For 6 point defects in crystals that contain gallium we calculated the maximum atomic spin moment and maximum gap near the Fermi level with PBEsol+D3(BJ) in SIESTA, and the results are in the table below. The structures used here come from an earlier relaxation with r2SCAN.

| crystal | crystal structure | defect | max. spin moment of an atom (μB) | max. gap near the Fermi level (eV) |
|---|---|---|---|---|
| Sr2GaSbO6 | I4/m | Sb vacancy, cell of 39 atoms | 0.613 | 1.931 |
| Ga2O3 | Ia-3 | Ga vacancy (site 1 of 2), cell of 39 atoms | 0.599 | 2.050 |
| GaAlAs2 | Cm | Al vacancy (site 1 of 3), cell of 35 atoms | 0.292 | 0.719 |
| AlGaTe2 | – | 20% Pb, sheet | 0.201 | 0.745 |
| AlGa2InO6 | R3 | Hg-doped, cell of 40 atoms | 0.168 | 1.583 |
| Al3GaAs2P2 | Pm | As vacancy (next to 4 Al), cell of 31 atoms | 0.163 | 0.534 |

On the whole, the maximum gap near the Fermi level and the maximum atomic spin moment go up together: a larger maximum gap near the Fermi level tends to come with a larger maximum atomic spin moment. Hg-doped AlGa2InO6 and the Al vacancy in GaAlAs2 do not follow this. The maximum gap near the Fermi level of Hg-doped AlGa2InO6 is larger (1.583 eV versus 0.719 eV), but its maximum atomic spin moment of 0.168 μB is smaller than the 0.292 μB of the Al vacancy in GaAlAs2. The Sb vacancy in Sr2GaSbO6 comes out with the largest maximum atomic spin moment, at 0.613 μB, while the As vacancy in Al3GaAs2P2 has the smallest maximum atomic spin moment, at 0.163 μB.